The data set covers 8 films that contain nitrogen. For each crystal it gives mean nearest-neighbour distance and band gap, calculated with LDA using GPAW.

| crystal | crystal structure | film | mean nearest-neighbour distance (Å) | band gap (eV) |
|---|---|---|---|---|
| Y3Sc2N5(001) | – | 12 Å, Sc at the surface | 2.22 | 0.00 |
| ZrTiN2(110) | P4/mmm | 8.8 Å | 2.08 | 0.00 |
| La2Y3N5(001) | – | 12 Å, La at the surface | 2.36 | 0.00 |
| TaNbN2(010) | Imm2 | 7.2 Å | 2.08 | 0.00 |
| B5P3N2(110) | – | 8 Å, N at the surface | 1.73 | 0.40 |
| Ge2SiN4(010) | P2_1/m | 4.5 Å | 1.73 | 0.55 |
| SrHfN2(11-20) | R-3m | 9.9 Å | 2.18 | 0.70 |
| Sc2InN3(110) | I4/mmm | 6.7 Å | 2.18 | 1.37 |

Knowing the mean nearest-neighbour distance of a crystal here says little about its band gap.